# Calculated maximum atomic spin moment and maximum gap near the Fermi level of point defects in crystals that contain yttrium

For 11 point defects in crystals that contain yttrium, the maximum atomic spin moment and maximum gap near the Fermi level were calculated with PBE in CP2K and are given in the table.

| crystal | crystal structure | defect | max. spin moment of an atom (μB) | max. gap near the Fermi level (eV) |
|---|---|---|---|---|
| LuY2ScO6 | R3 | Ca-doped, cell of 40 atoms | 0.082 | 4.5 |
| YScAl4N6 | Cm | 16.7% C | 0.699 | 1.2 |
| LaYTa2O8 | P2 | Ta vacancy (site 2 of 2), cell of 23 atoms | 0.264 | 2.6 |
| Y2TaNbO8 | P2 | Ta interstitial, cell of 25 atoms | 0.601 | 2.3 |
| YTaO4 | P2/c | 6.25% N | 0.673 | 2.6 |
| LuYAl2O6 | Imm2 | Zr-doped, cell of 40 atoms | 0.920 | 3.9 |
| YNbSi2O8 | I-4m2 | 25% Ga | 0.140 | 2.3 |
| LuYO3 | P3m1 | 11.1% Zr | 0.735 | 3.7 |
| YAlO3 | R3 | 8.33% P | 0.766 | 2.4 |
| YNbO4 | P2_1 | Cu interstitial, cell of 25 atoms | 0.409 | 1.7 |
| YInO3 | R32 | N-doped, cell of 30 atoms | 0.908 | 1.1 |

In this set, the maximum gap near the Fermi level does not follow the maximum atomic spin moment in any clear way. Among these crystals, the maximum atomic spin moment is largest for Zr-doped LuYAl2O6 (0.920 μB) and smallest for Ca-doped LuY2ScO6 (0.082 μB).